### Calculated change in volume per atom, distance to the site's neighbours and maximum gap near the Fermi level of point defects in crystals that contain selenium

For this exercise we took 7 point defects in crystals that contain selenium and calculated their change in volume per atom, distance to the site's neighbours and maximum gap near the Fermi level with HSE06, using the unnamed code. The results are in the table.

<table>
<tr><th>crystal</th><th>crystal structure</th><th>defect</th><th>change in volume (%)</th><th>mean distance to neighbours (Å)</th><th>max. gap near the Fermi level (eV)</th></tr>
<tr><td>CdSe</td><td>wurtzite</td><td>4.17% Zn</td><td>-0.93</td><td>2.5004</td><td>1.6</td></tr>
<tr><td>MgSe</td><td>zinc blende</td><td>Mn-doped, cell of 54 atoms</td><td>-0.05</td><td>2.5700</td><td>3.4</td></tr>
<tr><td>ZnSe</td><td>zinc blende</td><td>Hg-doped, cell of 54 atoms</td><td>0.92</td><td>2.6259</td><td>2.2</td></tr>
<tr><td>Cu3PSe4</td><td>I-42m</td><td>As-doped, cell of 32 atoms</td><td>1.01</td><td>2.3750</td><td>0.9</td></tr>
<tr><td>BeAg2SnSe4</td><td>I-4</td><td>Cl-doped, cell of 32 atoms</td><td>1.11</td><td>1.9973</td><td>0.7</td></tr>
<tr><td>Zn4BeTe2Se3</td><td>Imm2</td><td>Ga-doped, cell of 30 atoms</td><td>1.33</td><td>2.6580</td><td>1.5</td></tr>
<tr><td>Ga4CdSb4Se</td><td>R3m</td><td>Te-doped, cell of 30 atoms</td><td>1.60</td><td>2.7673</td><td>0.6</td></tr>
</table>

Of all the crystals, Te-doped Ga4CdSb4Se had the largest change in volume per atom (1.60 %), while CdSe with 4.17% Zn had the smallest (-0.93 %). As a rule, a larger change in volume per atom went along with a smaller maximum gap near the Fermi level in this table. The rule was a tendency, and it had exceptions. Not all crystals followed this. Compared with CdSe with 4.17% Zn, Mn-doped MgSe had a larger change in volume per atom, -0.05 % against -0.93 %, and still a larger maximum gap near the Fermi level, 3.4 eV against 1.6 eV.